## Table of minimum direct gaps for crystals of space group P4_12_12 that contain oxygen

The table lists the minimum direct gaps of 6 crystals of space group P4_12_12 that contain oxygen, calculated with LDA in GPAW 26.7.0. Before these calculations, the structures had been relaxed with PBEsol. The mean atomic mass is not a calculated result but follows from the formula.

| crystal | minimum direct gap (eV) | mean atomic mass (u) |
|---|---|---|
| TeO2 | 2.917 | 53 |
| LiInO2 | 1.677 | 38 |
| NaFeO2 | 1.207 | 28 |
| LiGaO2 | 3.267 | 27 |
| TiO2 | 3.132 | 27 |
| LiAlO2 | 4.631 | 16 |

Of the crystals listed, LiAlO2 has the largest minimum direct gap, at 4.631 eV, and NaFeO2 the smallest, at 1.207 eV. Where the minimum direct gap is larger, the mean atomic mass is usually lower. One exception is TeO2. It has a larger minimum direct gap than NaFeO2, 2.917 eV against 1.207 eV, but a higher mean atomic mass, 53 u against 28 u. The series LiAlO2 4.631 eV, LiGaO2 3.267 eV, LiInO2 1.677 eV changes a single element down its group, and the minimum direct gap decreases throughout.